Crystals that contain oxygen compared by band gaps

For 8 crystals that contain oxygen, we calculated the band gaps with LDA in PySCF, and the results are listed in the table. The structures used here had already been relaxed with another method, PBE. One column is not a result of the calculations at all: the mean atomic mass is given by the formula. Not every crystal in this list is necessarily one that can be made. Calculations like these do not decide that, and some of the crystals exist only on paper.

<table>
<tr><th>crystal</th><th>structure</th><th>band gap (eV)</th><th>mean atomic mass (u)</th></tr>
<tr><td>HfO2</td><td>fluorite</td><td>3.6</td><td>70</td></tr>
<tr><td>TiSnPb2O6</td><td>P4/mmm</td><td>2.0</td><td>68</td></tr>
<tr><td>NbAlPb2O6</td><td>P4/mmm</td><td>0.9</td><td>63</td></tr>
<tr><td>Ba2CaWO6</td><td>I4/m</td><td>3.0</td><td>59</td></tr>
<tr><td>SnO2</td><td>Fd-3m</td><td>1.0</td><td>50</td></tr>
<tr><td>LaAlO3</td><td>P6_3/mmc</td><td>3.2</td><td>43</td></tr>
<tr><td>ZrTiNb2O8</td><td>P-42m</td><td>0.0</td><td>38</td></tr>
<tr><td>YAlO3</td><td>R-3c</td><td>5.0</td><td>33</td></tr>
</table>

The band gap runs from 0.0 eV for ZrTiNb2O8 up to 5.0 eV for YAlO3. The band gap and the mean atomic mass of these crystals do not follow each other in any clear way.